Results for crystals of space group P-3m1: c-axis Drude plasma energy and volume per atom

The table lists c-axis Drude plasma energy and volume per atom for 8 crystals of space group P-3m1, calculated with PBE in VASP.

```json
[
  {"crystal": "MgCd2Ag3", "c-axis Drude plasma energy (eV)": 7.849, "volume per atom (Å³)": 19.09},
  {"crystal": "CdAg", "c-axis Drude plasma energy (eV)": 7.829, "volume per atom (Å³)": 19.78},
  {"crystal": "LiMg2Ag3", "c-axis Drude plasma energy (eV)": 7.765, "volume per atom (Å³)": 17.80},
  {"crystal": "Li2MgAg3", "c-axis Drude plasma energy (eV)": 7.132, "volume per atom (Å³)": 16.96},
  {"crystal": "HfNb2CN2", "c-axis Drude plasma energy (eV)": 6.382, "volume per atom (Å³)": 11.30},
  {"crystal": "PdRu", "c-axis Drude plasma energy (eV)": 4.318, "volume per atom (Å³)": 14.49},
  {"crystal": "Sc3CuRu2", "c-axis Drude plasma energy (eV)": 3.442, "volume per atom (Å³)": 16.73},
  {"crystal": "Zr2HfC3", "c-axis Drude plasma energy (eV)": 3.260, "volume per atom (Å³)": 12.89}
]
```

In general, where the c-axis Drude plasma energy is higher, the volume per atom is larger too. HfNb2CN2 and Sc3CuRu2 deviate from this tendency. HfNb2CN2 has the higher c-axis Drude plasma energy of the two (6.382 eV against 3.442 eV), yet its volume per atom is smaller than that of Sc3CuRu2 (11.30 Å³ against 16.73 Å³). Volume per atom ranges from 11.30 Å³ for HfNb2CN2 to 19.78 Å³ for CdAg. For the subset of 4 crystals that contain silver, the average volume per atom is 18.41 Å³. The complementary subset averages 13.85 Å³.